# A table of minimum direct gap, ionisation energy and electron affinity for single layers

The minimum direct gap, ionisation energy and electron affinity shown below were not measured but calculated, with r2SCAN in GPAW, for 13 single layers. The geometry of each crystal was taken from a previous relaxation, which used PBE as its method.

```
crystal      minimum direct gap (eV)  ionisation energy (eV)  electron affinity (eV)
GeSe2                          0.672                    5.94                    5.77
GeSnSe2S2                      0.709                    6.23                    5.66
Al2Ge2S5                       1.297                    5.52                    5.37
ZrSe2                          1.440                    5.98                    5.15
ZrPtSe4                        0.878                    5.46                    5.05
Sc2Ge2S5                       1.238                    6.25                    5.01
Sc2Te2Se                       1.335                    5.64                    4.97
Sc2Te3                         1.423                    5.69                    4.76
PbBi2Te4                       1.492                    5.70                    4.38
Mo3Se2S4                       1.673                    5.92                    4.25
WS2                            1.937                    5.93                    4.00
Si4Sn2As3P3                    2.006                    5.77                    3.88
WTe2                           1.168                    4.82                    3.66
```

Of all the crystals listed, Si4Sn2As3P3 has the largest minimum direct gap (2.006 eV) and GeSe2 the smallest (0.672 eV). There is a clear inverse trend between the electron affinity and the minimum direct gap. On the whole, the crystals with a larger electron affinity show a smaller minimum direct gap. The comparison of ZrSe2 with WTe2 goes against the trend. Although ZrSe2 has the larger electron affinity of the two, 5.15 eV rather than 3.66 eV, its minimum direct gap is larger: 1.440 eV against 1.168 eV. It can also help to split the table into groups. The 4 crystals that contain germanium have a mean minimum direct gap of 0.979 eV, while the rest have a mean of 1.484 eV.